Crystals of space group C2/m that contain oxygen: band gap, volume per atom, density and effective electron mass

The table below lists band gap, volume per atom, density and effective electron mass for 11 crystals of space group C2/m that contain oxygen, calculated with TPSS in VASP.

\begin{tabular}{lrrrr}
\hline
crystal & band gap (eV) & volume per atom (Å³) & density (g/cm³) & electron mass (mₑ) \\
\hline
AlGaO3 & 3.4 & 10.21 & 4.71 & 0.30 \\
Ga2Si2O7 & 3.8 & 10.55 & 4.40 & 0.37 \\
Ga2O3 & 2.2 & 10.75 & 5.79 & 0.23 \\
Al3InO6 & 3.4 & 10.93 & 4.43 & 0.34 \\
GaInO3 & 1.4 & 11.83 & 6.53 & 0.18 \\
Y4HfTi2SnO14 & 3.1 & 12.43 & 5.90 & 1.64 \\
Mg2GeSn2O8 & 1.8 & 12.73 & 4.88 & 0.29 \\
Zn2GeSn2O8 & 1.2 & 12.73 & 5.71 & 0.21 \\
Y4Hf2TiSnO14 & 3.1 & 12.74 & 6.54 & 1.66 \\
Cd2GeSn2O8 & 0.8 & 14.09 & 6.01 & 0.20 \\
InAu7O4 & 0.4 & 18.63 & 11.57 & 0.77 \\
\hline
\end{tabular}

- Crystals with a larger volume per atom tend to have a smaller band gap, though not without exceptions.
- The tendency breaks for Y4Hf2TiSnO14 and GaInO3. Although the volume per atom of Y4Hf2TiSnO14 (12.74 Å³) is larger than that of GaInO3 (11.83 Å³), the band gap of Y4Hf2TiSnO14 (3.1 eV) is larger than that of GaInO3 (1.4 eV).
- The largest volume per atom in the table belongs to InAu7O4 (18.63 Å³), the smallest to AlGaO3 (10.21 Å³).